# Films with (10-10) faces compared by surface energy and mean nearest-neighbour distance

The following table collects calculated surface energy and mean nearest-neighbour distance for 8 films with (10-10) faces. We obtain them with MACE-MPA-0 in MACE.

| crystal | crystal structure | film | surface energy (J/m²) | mean nearest-neighbour distance (Å) |
|---|---|---|---|---|
| ZrHfC2(10-10) | R-3m | 5.7 Å | 3.489 | 2.14 |
| HfTa2C3(10-10) | P-3m1 | 11.0 Å | 3.388 | 2.15 |
| NiPd(10-10) | R-3m | 4.6 Å | 1.608 | 2.47 |
| IrRu(10-10) | P-3m1 | 7.0 Å | 2.768 | 2.63 |
| Ru(10-10) | hcp | 11.8 Å | 2.873 | 2.64 |
| Mg3Te2Se(10-10) | P6_3mc | 11.7 Å | 0.279 | 2.67 |
| CuPd3Sn4(10-10) | P-3m1 | 10.7 Å | 0.731 | 2.69 |
| Ba2Sr7(10-10) | P-3m1 | 11.6 Å | 0.304 | 4.13 |

The surface energy and the mean nearest-neighbour distance tend to move in opposite directions: a higher surface energy usually comes with a smaller mean nearest-neighbour distance. Compare Ru(10-10) with NiPd(10-10): the surface energy is 2.873 J/m² for Ru(10-10) and 1.608 J/m² for NiPd(10-10), while the mean nearest-neighbour distance is 2.64 Å and 2.47 Å. So the crystal with the higher surface energy here has the larger mean nearest-neighbour distance. Of all entries, Ba2Sr7(10-10) has the largest mean nearest-neighbour distance, at 4.13 Å, and ZrHfC2(10-10) the smallest mean nearest-neighbour distance, at 2.14 Å.